Calculated bulk modulus, lattice parameter a and formation energy of crystals of space group P-43m

The table below lists the bulk modulus, lattice parameter a and formation energy I have calculated so far for 9 crystals of space group P-43m, using PET-OMAD-S+D3(BJ) in UPET. The column of mean atomic mass is derived from the formula of each crystal rather than calculated.

| crystal | bulk modulus (GPa) | a (Å) | mean atomic mass (u) | formation energy (eV/atom) |
|---|---|---|---|---|
| AlB3P4 | 137.31 | 4.75 | 22.9 | -0.22 |
| SnC7 | 284.97 | 3.98 | 25.3 | 1.26 |
| Al4AsP3 | 83.03 | 5.47 | 34.5 | -0.47 |
| AlGa3P4 | 84.94 | 5.40 | 45.0 | -0.41 |
| Al4As3P | 77.07 | 5.57 | 45.5 | -0.39 |
| Cu4BrCl3 | 67.31 | 5.30 | 55.1 | -0.36 |
| Al4SbAs3 | 66.77 | 5.74 | 56.8 | -0.25 |
| NaSrIn3P4 | 53.38 | 6.18 | 64.3 | -0.24 |
| Cu4Br3Cl | 63.02 | 5.45 | 66.2 | -0.32 |

On the whole, a lower mean atomic mass is mostly found in the crystals whose bulk modulus is higher. I note an exception in SnC7 compared with AlB3P4: its bulk modulus is higher (284.97 GPa versus 137.31 GPa), while its mean atomic mass is higher (25.3 u versus 22.9 u). The bulk modulus ranges from 53.38 GPa for NaSrIn3P4 to 284.97 GPa for SnC7.